### Computed distance to the site's neighbours and substitution energy for a set of point defects in crystals that contain nitrogen

Listed in this table are 11 point defects in crystals that contain nitrogen, together with their distance to the site's neighbours and substitution energy. All values were calculated with SevenNet-l3i5+D3(BJ) using SevenNet 0.13.0.

```
crystal     crystal structure                      defect  mean distance to neighbours (Å)  substitution energy (eV)
GaAlN2                    R3m  Cd-doped, cell of 28 atoms                            2.211                       5.2
Ta3N5                    Cmcm  Ru-doped, cell of 48 atoms                            2.086                       5.1
Al2B3N5                    Cm  Sn-doped, cell of 30 atoms                            2.012                       5.0
BN                   wurtzite  Cl-doped, cell of 72 atoms                            1.842                       4.6
LuSc2N3                  Immm  Sn-doped, cell of 30 atoms                            2.260                       4.2
Si3Ge3N8                   R3  Se-doped, cell of 28 atoms                            2.297                       4.0
InAlN2                   P3m1   C-doped, cell of 48 atoms                            2.224                       3.6
Al2GaInN4                  Pm  Ge-doped, cell of 32 atoms                            1.898                       0.8
H6C6Br3N               P2_1/m   S-doped, cell of 32 atoms                            1.702                       0.8
MgScGaSnN4                 Pm   S-doped, cell of 32 atoms                            2.420                      -1.0
ScIn3N4                  P3m1   O-doped, cell of 32 atoms                            2.181                      -3.0
```

Comparison of the substitution energy with the distance to the site's neighbours reveals no consistent tendency in either direction. The 3 crystals that contain scandium have a mean distance to the site's neighbours of 2.287 Å, while the remaining crystals have a mean of 2.034 Å. The values of distance to the site's neighbours lie between 1.702 Å, found for S-doped H6C6Br3N, and 2.420 Å, found for S-doped MgScGaSnN4.

Only neutral defects are treated, and the pure elements serve as the reservoirs with which atoms are exchanged.